The following table brings together 10 sheets that contain indium, with energy above the bulk and mean nearest-neighbour distance for each, as calculated with SevenNet-l3i5+D3(BJ) in the program SevenNet.

\begin{tabular}{lrrr}
\hline
crystal & form & energy above the bulk (J/m²) & mean nearest-neighbour distance (Å) \\
\hline
ScInTe3 & single layer & 0.4 & 2.893 \\
InBiPCl & 3 layers & 0.6 & 2.834 \\
In6Te3Se2S & 2 layers & 0.4 & 2.716 \\
InSe & 3 layers & 0.5 & 2.688 \\
In6Se5S & single layer & 0.3 & 2.637 \\
GaIn5Se6 & single layer & 0.3 & 2.618 \\
GaInSe2 & 3 layers & 0.3 & 2.564 \\
GaIn3Se3S & 2 layers & 0.3 & 2.538 \\
GaIn2Se2S & single layer & 0.3 & 2.525 \\
Ga3In3Se4S2 & single layer & 0.3 & 2.487 \\
\hline
\end{tabular}

In most cases, the crystals with the higher energy above the bulk are also the ones with the larger mean nearest-neighbour distance. InSe and ScInTe3 go against the tendency: InSe has the higher energy above the bulk of the two (0.5 J/m² against 0.4 J/m²), while its mean nearest-neighbour distance is smaller (2.688 Å against 2.893 Å).